# Computed mean nearest-neighbour distance and formation energy for a set of crystals of space group Pmmm

The table lists the mean nearest-neighbour distance and formation energy of 16 crystals of space group Pmmm, which I calculated with PBEsol in VASP 6.6.1.

```
crystal     mean nearest-neighbour distance (Å)  formation energy (eV/atom)
MnCoNi2                                    2.44                      0.0038
Y2HfTiC8                                   1.87                      0.1100
Sn2INF4                                    2.20                     −1.0182
SiGeSn2Te8                                 2.77                      0.1881
Fe3Ni5Pt4                                  2.55                     −0.1574
Cd4Se3S                                    2.76                     −0.4763
YVB4                                       1.97                     −0.6164
Zn4CoCu2Au                                 2.57                     −0.0969
Ge8Te7S                                    2.87                     −0.0869
ZrTi2MoSi4                                 2.57                     −0.4787
Sn8Te7S                                    3.06                     −0.2945
Ba4SrCdO6                                  2.57                     −2.3718
Al3CuPtRu                                  2.47                     −0.3266
Ba2ScCu3O7                                 2.05                     −1.8503
Ti2CdPb                                    2.93                     −0.0024
ErHfC4                                     1.88                      0.1372
```

The formation energy and the mean nearest-neighbour distance do not appear to be related in any clear way here. The formation energy ranges from −2.3718 eV/atom for Ba4SrCdO6 to 0.1881 eV/atom for SiGeSn2Te8.